We calculated the density and volume per atom of 20 elemental crystals with PBE+rVV10L, using VASP, and collected the results in the table below.

```
crystal  structure  density (g/cm³)  volume per atom (Å³)
Sb            R-3m             6.52                31.032
Ge             fcc             6.16                19.564
W           I4/mmm            18.61                16.402
Ti             fcc             4.63                17.166
C             R-3m             2.13                 9.382
Pt             hcp            20.81                15.568
As           Pm-3m             6.18                20.144
Ge        P6_3/mmc             5.05                23.895
Ag        P6_3/mmc            10.29                17.409
Ga            Cmce             5.83                19.849
Te          P3_221             6.33                33.457
Ge             hcp             6.29                19.166
Bi           Pm-3m            10.05                34.529
Pd             fcc            11.74                15.055
Bi             fcc            11.12                31.213
Mo             fcc            10.04                15.873
Al             hcp             2.71                16.560
Sn           Pm-3m             6.84                28.814
Bi            R-3m             9.75                35.580
Al             fcc             2.74                16.359
```

- No clear relation between the density and the volume per atom was found in this table.
- In all comparisons, density was taken as the mean atomic mass divided by the volume per atom. Multiplying this ratio, in u per Å³, by 1.6605 gave values in g/cm³.
- The extremes of the density were 20.81 g/cm³ for Pt and 2.13 g/cm³ for C.